# Calculated minimum direct gaps of crystals that contain zinc

The table lists the minimum direct gaps of 11 crystals that contain zinc, as calculated with WC in FLEUR. The calculations were performed on structures previously relaxed at the PBEsol level. Mean atomic masses are obtained from the formulas alone and were not calculated.

```
crystal,minimum direct gap (eV),mean atomic mass (u)
MgZnGe2O6 (R3),3.1,33.1
CaZnO2 (Pmmn),2.9,34.4
MgZnO2 (P3m1),1.7,30.4
Zn3SeS2 (P6_3mc),1.5,56.5
MgZn3O4 (Imm2),1.5,35.6
MgZn2O3 (P3m1),1.2,33.8
MgZn3O4 (Pmm2),1.2,35.6
MgZn5O6 (R3),1.1,37.3
ZnCdGeO4 (Imma),0.9,44.9
ZnGeCS (Pmm2),0.8,45.5
Zn4TeS3 (P3m1),0.2,60.7
```

The minimum direct gap ranges from 0.2 eV for Zn4TeS3 to 3.1 eV for MgZnGe2O6. Where the minimum direct gap is larger, the mean atomic mass is, as a rule, lower. An exception is formed by Zn3SeS2 and MgZn5O6: the minimum direct gap of Zn3SeS2 (1.5 eV) is larger than that of MgZn5O6 (1.1 eV), yet its mean atomic mass (56.5 u) is higher than that of MgZn5O6 (37.3 u). Also inconsistent with the tendency are the values for MgZn3O4 (Imm2) and MgZn2O3. The mean atomic mass of MgZn3O4 (Imm2) is higher (35.6 u against 33.8 u), even though MgZn3O4 (Imm2) has the larger minimum direct gap (1.5 eV against 1.2 eV). Averaged over the 3 crystals that contain sulfur, the minimum direct gap is 0.8 eV. For the other crystals the average is 1.7 eV.